Below are 10 gallium-doped crystals. Their maximum gap near the Fermi level, distance to the site's neighbours and change in volume per atom come from PBEsol calculations carried out in VASP.

```
crystal,crystal structure,defect,max. gap near the Fermi level (eV),mean distance to neighbours (Å),change in volume (%)
ZnCd2Te3,P3m1,"Ga-doped, cell of 24 atoms",0.5,2.73,-0.222
AlAs,Cmc2_1,"Ga-doped, −1% biaxial strain in the (10-10) plane, cell of 32 atoms",1.4,2.45,-0.043
AlInAg2Se4,I-4,"Ga-doped, cell of 32 atoms",0.3,2.43,0.129
MgCd2Te3,Imm2,"Ga-doped, cell of 30 atoms",0.8,2.76,0.197
Mg3CdTe3Se,Pmm2,"Ga-doped, cell of 32 atoms",1.2,2.72,0.253
ZrTi3O8,Pm,"Ga-doped, cell of 24 atoms",2.6,1.93,0.786
Zr2HfSiO8,I-4,"Ga-doped, cell of 48 atoms",4.1,1.85,0.836
AlInO3,R3c,"Ga-doped, cell of 40 atoms",2.3,2.00,1.101
TiSiO4,P2,"Ga-doped, cell of 36 atoms",3.8,1.82,1.626
CaCdC2O6,R-3,"Ga-doped, cell of 40 atoms",3.4,1.76,3.018
```

The maximum gap near the Fermi level and the distance to the site's neighbours tend to move in opposite directions: a larger maximum gap near the Fermi level usually means a smaller distance to the site's neighbours. For Ga-doped MgCd2Te3 and Ga-doped AlInAg2Se4, the maximum gap near the Fermi level is 0.8 eV and 0.3 eV, and the distance to the site's neighbours is 2.76 Å and 2.43 Å. Here the crystal with the larger maximum gap near the Fermi level has the larger distance to the site's neighbours, against the tendency. Ga-doped Zr2HfSiO8 and Ga-doped CaCdC2O6 also do not follow the rule. Judged by maximum gap near the Fermi level, Ga-doped Zr2HfSiO8 ranks above Ga-doped CaCdC2O6 (4.1 eV against 3.4 eV), whereas its distance to the site's neighbours is larger than that of Ga-doped CaCdC2O6, at 1.85 Å compared with 1.76 Å.